This screening covers 7 point defects in crystals that contain aluminium. For each crystal, the maximum atomic spin moment and defect formation energy were computed at the r2SCAN level using the unnamed code.

| crystal | crystal structure | defect | max. spin moment of an atom (μB) | defect formation energy (eV) |
|---|---|---|---|---|
| AlN | wurtzite | Al interstitial, cell of 49 atoms | 0.05 | 13.483 |
| YScAlGaN4 | Pm | N vacancy (next to 2 Ga, 1 Sc and 1 Y), cell of 31 atoms | 0.07 | 3.157 |
| ScAl3N4 | Pm-3m | N vacancy (next to 4 Al and 2 Sc), cell of 31 atoms | 0.08 | 4.766 |
| ScAlN2 | Pna2_1 | N vacancy (site 1 of 2), cell of 31 atoms | 0.12 | 4.893 |
| Al2O3 | R3m | Al vacancy (5-fold site), cell of 34 atoms | 0.51 | 4.046 |
| Sc2AlInO6 | R3 | Al vacancy, cell of 39 atoms | 0.54 | 13.159 |
| AlGa3O6 | R3 | Ga vacancy (site 3 of 3), cell of 39 atoms | 0.59 | 9.662 |

Defect formation energy and maximum atomic spin moment show no clear relation in this table. The mean maximum atomic spin moment is 0.55 μB for the 3 crystals that contain oxygen. It is 0.08 μB for all other crystals listed. The maximum atomic spin moment of the Ga vacancy in AlGa3O6 is the largest in this set, at 0.59 μB. At the other end, the Al interstitial in AlN has a maximum atomic spin moment of 0.05 μB.

Each defect is neutral. The energies are computed with the pure elements as the source and sink of exchanged atoms.